Table of density and mean nearest-neighbour distance: crystals that contain nickel

For 10 crystals that contain nickel, VASP calculations at the PBEsol level give the density and mean nearest-neighbour distance shown below. The mean atomic mass is derived from the formula alone.

```
crystal      structure  density (g/cm³)  mean nearest-neighbour distance (Å)  mean atomic mass (u)
NiPt2           I4/mmm             18.3                                 2.59                149.62
NiPtGe2           P4mm             11.5                                 2.44                 99.76
NiCu2Ag3Pb2       Amm2             11.2                                 2.69                115.47
Ni2CuAg          F-43m              9.8                                 2.51                 72.20
Fe3Ni             C2/m              8.7                                 2.42                 56.56
ScNi2Sn        Heusler              7.9                                 2.67                 70.26
ZrTiNi2             Pm              7.2                                 2.56                 64.12
Sr2NiWO6         Fm-3m              7.1                                 2.10                 51.38
ZrCo3Ni3Si6       Cmm2              6.6                                 2.36                 47.12
NiSi         CsCl type              6.5                                 2.43                 43.39
```

By and large, the crystals with the larger mean nearest-neighbour distance are also those with the higher mean atomic mass. Against this tendency, the mean nearest-neighbour distance of ScNi2Sn exceeds that of NiPtGe2 (2.67 Å against 2.44 Å), while its mean atomic mass is lower: 70.26 u against 99.76 u. Mean nearest-neighbour distance ranges from 2.10 Å for Sr2NiWO6 to 2.69 Å for NiCu2Ag3Pb2.